# Ionisation energy and minimum direct gap across sheets that contain tin

Here are 6 sheets that contain tin. Their ionisation energy and minimum direct gap were calculated with revPBE in GPAW 26.7.0. The crystal structures used here were relaxed with PBEsol first.

| crystal | ionisation energy (eV) | minimum direct gap (eV) |
|---|---|---|
| Sc2SnTe4 | 4.911 | 0.9 |
| GeSnSe4 | 5.629 | 0.5 |
| HfSnS4 | 6.443 | 1.0 |
| ZrSnS4 | 6.459 | 1.0 |
| SnSO4 | 7.875 | 4.6 |
| HfSnO4 | 8.080 | 3.2 |

Where the ionisation energy is higher, the minimum direct gap is mostly larger as well. GeSnSe4 and Sc2SnTe4 go against this: GeSnSe4 has the higher ionisation energy (5.629 eV vs 4.911 eV), yet its minimum direct gap is smaller (0.5 eV vs 0.9 eV). The largest minimum direct gap belongs to SnSO4 (4.6 eV) and the smallest to GeSnSe4 (0.5 eV).